With r2SCAN in the unnamed plane-wave code, the volume per atom, effective hole mass and minimum direct gap were calculated for 6 crystals of three elements. The table collects the results. The mean atomic mass is not a result of the calculations. It follows directly from the chemical formula.

| crystal | volume per atom (Å³) | hole mass (mₑ) | minimum direct gap (eV) | mean atomic mass (u) |
|---|---|---|---|---|
| LiAgCl2 (R-3m) | 19.2 | 1.07 | 3.573 | 46 |
| Mg2GeO4 (P-3m1) | 11.0 | 8.62 | 4.300 | 26 |
| InBN2 (Cm) | 10.2 | 0.41 | 1.196 | 38 |
| CsCN (Amm2) | 25.6 | 1.99 | 5.690 | 53 |
| K2Na3Cl5 (I4/mmm) | 26.1 | 2.36 | 5.639 | 32 |
| Mg5Cd2O7 (C2/m) | 10.5 | 1.48 | 3.154 | 33 |

Crystals with a larger minimum direct gap mostly have a larger volume per atom as well, though the rule does not hold for every pair. Not every pair follows this. Mg2GeO4 has a larger minimum direct gap than LiAgCl2, 4.300 eV against 3.573 eV, yet its volume per atom is smaller: 11.0 Å³ against 19.2 Å³. The largest volume per atom in the table belongs to K2Na3Cl5, at 26.1 Å³, and the smallest to InBN2, at 10.2 Å³.